**Table of change in volume per atom and density of states near the Fermi level for point defects in crystals that contain aluminium**

Calculations with PBEsol, performed in the unnamed plane-wave code, provide the change in volume per atom and density of states near the Fermi level of the 15 point defects in crystals that contain aluminium shown below.

\begin{tabular}{lrrrr}
\hline
crystal & crystal structure & defect & change in volume (\%) & DOS within 0.4 eV of the Fermi level (states/eV per atom) \\
\hline
Al5GaAs3N3 & P3m1 & Te-doped, cell of 48 atoms & 1.620 & 0.1 \\
Al3Ir & P6\_3/mmc & 4.17\% Ga & 0.070 & 0.2 \\
Al8Mo3 & C2/m & Ge-doped, cell of 33 atoms & -0.042 & 0.2 \\
BaAl4 & I4/mmm & 2.08\% Si & -0.279 & 0.3 \\
Al5Mo & R-3c & As-doped, cell of 48 atoms & 0.307 & 0.3 \\
TiAl6Mo & C2/m & V-doped, cell of 48 atoms & -0.130 & 0.3 \\
Al2CuAg & P-6m2 & 11.1\% In & 2.185 & 0.3 \\
ScAl3 & Cu3Au type & 6.25\% Ti & -0.560 & 0.3 \\
Al7Cu & P2/m & Sn-doped, cell of 32 atoms & 1.975 & 0.4 \\
Ti3NbAl2N2 & P3m1 & Bi-doped, cell of 32 atoms & 3.800 & 0.4 \\
AlAgTe2 & Pm & 25\% Cd & 1.226 & 0.5 \\
AlRu & CsCl type & 25\% Sb & 5.518 & 0.5 \\
AlPt3 & I4/mcm & Si-doped, cell of 32 atoms & -0.064 & 0.5 \\
Al3Co & P4/mmm & Zn-doped, cell of 32 atoms & 1.143 & 0.5 \\
ScAl & CsCl type & Zr-doped, cell of 32 atoms & -0.005 & 0.5 \\
\hline
\end{tabular}

At 5.518 %, AlRu with 25% Sb has the largest change in volume per atom in the table, and ScAl3 with 6.25% Ti, at -0.560 %, has the smallest. Knowing the change in volume per atom of a crystal in this table gives little indication of its density of states near the Fermi level.